## Point defects in crystals that contain yttrium: distance to the site's neighbours and change in volume per atom

The table below gives distance to the site's neighbours and change in volume per atom for 16 point defects in crystals that contain yttrium, calculated with SevenNet-l3i5 using SevenNet.

| crystal | crystal structure | defect | mean distance to neighbours (Å) | change in volume (%) |
|---|---|---|---|---|
| Y2CN2O2 | P6_3/mmc | B-doped, cell of 42 atoms | 1.340 | 0.5 |
| Y2Si3N4O3 | P-42_1m | B-doped, cell of 48 atoms | 1.598 | -1.6 |
| YVO4 | I4_1/amd | 16.7% Ta | 1.855 | 1.4 |
| LuYTa2O8 | C2 | 6.25% F | 2.130 | 0.7 |
| Y2O3 | Ia-3 | Sc-doped, cell of 40 atoms | 2.185 | -1.4 |
| YScAlN3 | P3m1 | C-doped, cell of 24 atoms | 2.204 | 0.8 |
| YZrN2 | R-3m | Hf-doped, cell of 28 atoms | 2.268 | -0.4 |
| YSc2N3 | P-3m1 | O-doped, cell of 36 atoms | 2.342 | 0.0 |
| YTaC2 | R-3m | B-doped, cell of 28 atoms | 2.419 | 0.7 |
| Y2CdSe4 | I4_1/amd | S-doped, cell of 28 atoms | 2.725 | -0.8 |
| YSe | rock salt | S-doped, cell of 32 atoms | 2.750 | -0.6 |
| YAlNi | P-62m | Cu-doped, cell of 27 atoms | 2.847 | 0.6 |
| Ca2Y2As2C | P-6m2 | 25% Se | 3.020 | -0.1 |
| YAl3 | P6_3/mmc | Ga-doped, cell of 24 atoms | 3.040 | -0.4 |
| YCu | CsCl type | 12.5% La | 3.117 | 2.0 |
| YMgCu | P-62m | 5.56% Lu | 3.145 | -0.3 |

The change in volume per atom ranges from -1.6 % for B-doped Y2Si3N4O3 to 2.0 % for YCu with 12.5% La. The distance to the site's neighbours and the change in volume per atom do not follow each other in any clear way here. The distance to the site's neighbours is almost the same for Sc-doped Y2O3 (2.185 Å) and C-doped YScAlN3 (2.204 Å), yet the change in volume per atom differs clearly, -1.4 % against 0.8 %.